Table of crystals of space group I4/mcm that contain boron with their density and mean nearest-neighbour distance

I calculated the density and mean nearest-neighbour distance for 8 crystals of space group I4/mcm that contain boron with r2SCAN, using the unnamed plane-wave code, and put the results in the table below. Mean atomic mass is just worked out from the formula, so it isn't a computed result like the other columns.

```
crystal  density (g/cm³)  mean atomic mass (u)  mean nearest-neighbour distance (Å)
W2B                 17.1                 126.2                               2.3815
Ta2B                15.2                 124.2                               2.4610
Pd2B                10.6                  74.5                               2.3271
Mo5SiB2              8.7                  66.2                               2.2916
Ni2B                 8.3                  42.7                               2.1109
Mn2B                 7.8                  40.2                               2.1098
V5SiB2               5.7                  38.1                               2.1756
SrB2C2               3.7                  26.7                               1.8085
```

Ta2B has the largest mean nearest-neighbour distance in the table (2.4610 Å), and SrB2C2 has the smallest mean nearest-neighbour distance (1.8085 Å). Broadly, the crystals with a larger mean nearest-neighbour distance are the ones with a higher mean atomic mass, though there are exceptions. It doesn't hold for Ta2B and W2B. With 2.4610 Å against 2.3815 Å, Ta2B has the larger mean nearest-neighbour distance of the two, yet its mean atomic mass (124.2 u) is lower than that of W2B (126.2 u).